Maximum gap near the Fermi level and maximum atomic spin moment of point defects in crystals that contain scandium

In this table, 10 point defects in crystals that contain scandium appear with their maximum gap near the Fermi level and maximum atomic spin moment. None of the numbers were measured. All were calculated with HSEsol in the unnamed code. The geometries come from an earlier relaxation with PBEsol.

| crystal | crystal structure | defect | max. gap near the Fermi level (eV) | max. spin moment of an atom (μB) |
|---|---|---|---|---|
| ScInN2 | P3m1 | In vacancy, −2% biaxial strain in the (0001) plane, cell of 35 atoms | 0.7 | 0.641 |
| Ba2ScTaO6 | P4/mmm | Ba vacancy, cell of 29 atoms | 1.8 | 0.342 |
| NaScNCl | R3m | N vacancy, cell of 51 atoms | 2.0 | 0.084 |
| ScInCdO4 | R3m | N-doped, cell of 28 atoms | 2.3 | 0.630 |
| ScAl3Ga2N6 | Cm | Ga vacancy (site 1 of 2), cell of 35 atoms | 2.3 | 0.539 |
| SrSc2ZrO6 | Pmc2_1 | Sc vacancy, cell of 39 atoms | 3.1 | 0.723 |
| Sc2AlInO6 | R3 | Sn-doped, cell of 40 atoms | 3.4 | 0.158 |
| Sc2O3 | Ia-3 | Sc interstitial, cell of 41 atoms | 4.4 | 0.188 |
| Sc3AlO6 | R3 | F interstitial, cell of 41 atoms | 5.4 | 0.333 |
| LuScSi2O7 | C2 | Ga-doped, cell of 44 atoms | 5.7 | 0.539 |

Knowing the maximum gap near the Fermi level of a crystal here says little about its maximum atomic spin moment.